Here 6 crystals that contain tin are listed with formation energy, effective electron mass and elastic constant C13. These values were calculated in VASP 6.6.1 with r2SCAN+rVV10.

```
crystal            formation energy (eV/atom)  electron mass (mₑ)  C13 (GPa)
SiSnC2 (P-6m2)                          1.044               0.339        7.4
SnSe2 (CdI2 type)                      −0.439               0.321       12.7
PtSnS4 (P3m1)                          −0.545               0.527       16.1
SnPbI4 (R-3m)                          −0.900               0.360        8.7
SnPbBr4 (R-3m)                         −1.118               0.450       11.8
Ge3SnO6 (R3)                           −1.598               1.339       17.4
```

Where the effective electron mass is larger, the elastic constant C13 is usually higher too. The tendency fails for SnPbI4 and SnSe2. The effective electron mass is 0.360 mₑ for SnPbI4 and 0.321 mₑ for SnSe2. The elastic constant C13 is 8.7 GPa for SnPbI4 and 12.7 GPa for SnSe2, so that of SnPbI4 is lower. The elastic constant C13 ranges from 7.4 GPa for SiSnC2 to 17.4 GPa for Ge3SnO6.